**Minimum direct gaps across crystals of space group P-4m2**

Using PBE as implemented in FLEUR, we obtain the minimum direct gaps of 7 crystals of space group P-4m2, shown in the table. We use crystal structures that were previously relaxed with r2SCAN. Unlike the other columns, the mean atomic mass comes directly from the formula rather than from the calculations.

| crystal | mean atomic mass (u) | minimum direct gap (eV) |
|---|---|---|
| NbAlO4 | 30.65 | 2.24 |
| GaAlN2 | 31.18 | 2.87 |
| Si3Ge | 39.22 | 0.64 |
| LaNbO4 | 49.30 | 2.10 |
| Si3Sn | 50.74 | 0.50 |
| SiGe3 | 61.49 | 0.66 |
| Cd2TeSe | 107.85 | 0.46 |

In most cases, the crystal with the higher mean atomic mass has the smaller minimum direct gap. GaAlN2 departs from this trend: its mean atomic mass is higher than that of NbAlO4 (31.18 u against 30.65 u), yet its minimum direct gap is larger (2.87 eV against 2.24 eV). The minimum direct gap ranges from 0.46 eV for Cd2TeSe to 2.87 eV for GaAlN2.